Calculated minimum direct gaps are tabulated for 11 crystals that contain oxygen. Calculations were done with LAK in VASP. The geometries used here come from an earlier relaxation with PBE. Mean atomic masses are taken from the formulas, not from the calculations.

<table>
<tr><th>crystal</th><th>minimum direct gap (eV)</th><th>mean atomic mass (u)</th></tr>
<tr><td>La2SO2 (P-3m1)</td><td>3.825</td><td>68.4</td></tr>
<tr><td>LaBiO3 (R3c)</td><td>3.773</td><td>79.2</td></tr>
<tr><td>NaLiTa2O6 (R32)</td><td>3.710</td><td>48.8</td></tr>
<tr><td>LaTaSi2O8 (I-4)</td><td>3.709</td><td>42.0</td></tr>
<tr><td>Sr2TiSnO6 (Fm-3m)</td><td>3.621</td><td>43.8</td></tr>
<tr><td>Zn2As2O7 (C2/m)</td><td>2.945</td><td>35.7</td></tr>
<tr><td>RbIO4 (F-43m)</td><td>2.659</td><td>46.1</td></tr>
<tr><td>TaVO5 (Pmc2_1)</td><td>2.147</td><td>44.6</td></tr>
<tr><td>GeSn5O6 (Cm)</td><td>1.573</td><td>63.5</td></tr>
<tr><td>Hf8O13 (R-3)</td><td>1.063</td><td>77.9</td></tr>
<tr><td>Ba2ZrPbO6 (P4/mmm)</td><td>0.942</td><td>66.9</td></tr>
</table>

Knowing the minimum direct gap of a crystal here says little about its mean atomic mass.